I computed formation energy, net spin moment per atom and band gap on the k-point mesh for 12 crystals that contain nitrogen with PBE+U, using VASP. The results are in the table. Zero stands for any gap under 0.1 eV.

| crystal | formation energy (eV/atom) | net moment per atom (μB) | gap on the k-point mesh (eV) |
|---|---|---|---|
| Eu2Ge5N8 (Pmn2_1) | -0.53 | 0.933 | 1.1 |
| SrGdSi4N7 (P6_3mc) | -1.42 | 0.538 | 2.6 |
| NaEu4B3N6 (Im-3m) | -1.20 | 2.000 | 0.4 |
| Eu2Si5N8 (Pmn2_1) | -1.38 | 0.933 | 2.0 |
| GdSiNO2 (P6_3/mcm) | -1.80 | 1.337 | 0.0 |
| BaFeNO5 (Cm) | -1.72 | 0.625 | 0.9 |
| Eu4MgSi2N6 (Fddd) | -1.21 | 2.154 | 0.9 |
| CsCoNO4 (Pna2_1) | -1.05 | 0.000 | 2.7 |
| KNiN3O9 (P-6c2) | -1.04 | 0.000 | 2.5 |
| Eu3Si6N4O9 (P3) | -2.73 | 0.955 | 2.0 |
| Ba8EuB6N12 (Pm-3m) | -1.22 | 0.259 | 1.6 |
| Eu2TaAg3N4 (C2/c) | -0.51 | 1.400 | 0.5 |

Where the band gap on the k-point mesh is larger, the net spin moment per atom is mostly smaller. Compare Eu4MgSi2N6 and GdSiNO2. The band gap on the k-point mesh of Eu4MgSi2N6 is larger (0.9 eV against 0.0 eV), but its net spin moment per atom, 2.154 μB, is larger than that of GdSiNO2, 1.337 μB. CsCoNO4 has the largest band gap on the k-point mesh in the table, 2.7 eV. GdSiNO2 has the smallest, 0.0 eV.